The following table holds the elastic constant C33, longitudinal speed of sound, Young's modulus and volume per atom of 12 crystals of space group R-3m. All values come from calculations with rigid-ion Morse in LAMMPS 22 Jul 2025.

```
crystal     C33 (GPa)  longitudinal speed of sound (km/s)  Young's modulus (GPa)  volume per atom (Å³)
SrCaO2         147.02                                 6.1                  131.9                 15.20
Mg3ZnSn2O8     276.25                                 6.5                  133.1                 11.51
Mg2Sc3AlO8     291.50                                 8.7                  190.6                 11.41
MgCoO2         304.70                                 7.7                  243.9                  9.54
CaZn3O4        310.02                                 6.7                  222.4                 10.11
Mg4ZnO5        317.36                                 8.5                  257.8                  9.43
Mg3ZnO4        319.62                                 8.4                  259.2                  9.41
Mg5Zn2O7       321.22                                 8.2                  260.3                  9.39
ZrTiO4         343.93                                 8.6                  263.6                 10.52
NiO            349.02                                 7.2                  289.8                  9.19
Zn2Ni3O5       351.59                                 7.0                  287.6                  9.14
Mg2ScAl3O8     373.80                                 9.2                  208.3                 10.10
```

Mg2ScAl3O8 has the highest elastic constant C33 in the table (373.80 GPa), and SrCaO2 has the lowest elastic constant C33 (147.02 GPa). The Young's modulus and the elastic constant C33 tend to move together: where the Young's modulus is higher, the elastic constant C33 is usually higher too. A case that does not fit is the comparison of Mg3ZnO4 (Young's modulus 259.2 GPa, elastic constant C33 319.62 GPa) with Mg2ScAl3O8 (Young's modulus 208.3 GPa, elastic constant C33 373.80 GPa), where the higher Young's modulus is accompanied by a lower elastic constant C33. Close values of the Young's modulus (131.9 GPa for SrCaO2, 133.1 GPa for Mg3ZnSn2O8) do not bring close values of the elastic constant C33, which are 147.02 GPa and 276.25 GPa.